The table below collects the calculated density, formation energy and mean nearest-neighbour distance of 11 crystals that contain selenium, obtained with PET-OMAD-S in UPET.

```
crystal               density (g/cm³)  formation energy (eV/atom)  mean nearest-neighbour distance (Å)
Zn8TeSe3S4 (Pm)                  4.93                     -0.6886                               2.3643
Ga2In2Te3Se (Fmm2)               6.25                     -0.3108                               2.7345
In5CuSe8 (F-43m)                 6.01                     -0.4584                               2.5789
HgPb2TeSe2 (Immm)                8.93                     -0.3281                               2.9755
AlInHgSe4 (I-4)                  5.77                     -0.5511                               2.4718
Zn4CdSeS4 (R3m)                  4.63                     -0.7309                               2.3555
SnPb6Te6Se (R3m)                 8.09                     -0.3811                               3.1686
ZrHf3Si4Se2S2 (I4mm)             7.82                     -1.1875                               2.6197
LaSe (rock salt)                 6.63                     -1.8753                               3.0100
CdHgSnSe2S2 (C2)                 5.71                     -0.3625                               2.4920
GaCuTeSe (P4/mmm)                7.08                     -0.1447                               2.6909
```

In general, a higher density goes together with a larger mean nearest-neighbour distance, though not in every case. For ZrHf3Si4Se2S2, the density of 7.82 g/cm³ exceeds the 6.25 g/cm³ of Ga2In2Te3Se, yet its mean nearest-neighbour distance is smaller, 2.6197 Å against 2.7345 Å, contrary to the trend. With 8.93 g/cm³, HgPb2TeSe2 has the highest density in the table, and Zn4CdSeS4 has the lowest, at 4.63 g/cm³. On average, the density is 5.77 g/cm³ for the 4 crystals that contain sulfur, against 6.97 g/cm³ for the rest.